**Crystals that contain tantalum compared by formation energy, density, Debye temperature and Young's modulus**

UPET calculations with PET-OMat-S gave the formation energy, density, Debye temperature and Young's modulus of the 17 crystals that contain tantalum in the table.

| crystal | formation energy (eV/atom) | density (g/cm³) | elastic Debye temperature (K) | Young's modulus (GPa) |
|---|---|---|---|---|
| TaW3 (Cmmm) | -0.055 | 18.317 | 318 | 286.9 |
| TaCoCuIr (Pmmm) | -0.278 | 15.125 | 373 | 282.1 |
| TaRh6W (P4/mmm) | -0.427 | 14.001 | 441 | 373.8 |
| Ta2MnFe (P4/mmm) | -0.223 | 13.689 | 343 | 226.7 |
| Ta4CrRu3N4 (I4mm) | -0.654 | 13.107 | 456 | 334.4 |
| Ta2NbC3 (C2/m) | -0.606 | 12.019 | 560 | 445.0 |
| HfTaNb2N4 (Pmm2) | -1.263 | 11.303 | 563 | 413.5 |
| TaVC2 (P4/mmm) | -0.517 | 10.318 | 652 | 471.1 |
| TiTaCo6 (P-6m2) | -0.249 | 10.282 | 432 | 234.7 |
| TaNiSi (half-Heusler) | -0.334 | 9.823 | 349 | 175.9 |
| Ta3VP4 (Pmm2) | -0.864 | 9.712 | 467 | 297.0 |
| TaNbAsP (Imm2) | -0.767 | 9.350 | 424 | 253.8 |
| ZrTiTa2Si4 (Pmmm) | -0.364 | 7.880 | 330 | 132.3 |
| TaNbTe8 (P422) | -0.299 | 7.159 | 138 | 30.6 |
| TiTaV2Si4 (Pmm2) | -0.349 | 6.379 | 362 | 120.5 |
| Ti2TaVSi4 (Pmm2) | -0.382 | 6.187 | 348 | 108.9 |
| TaGaCd2As4 (Pmm2) | -0.041 | 5.964 | 170 | 38.1 |

On the whole, the Debye temperature is higher for crystals whose Young's modulus is higher. The tendency fails for TaW3 compared with TiTaV2Si4. Its Young's modulus is higher (286.9 GPa against 120.5 GPa), but its Debye temperature is lower (318 K against 362 K). The Young's modulus ranges from 30.6 GPa for TaNbTe8 to 471.1 GPa for TaVC2.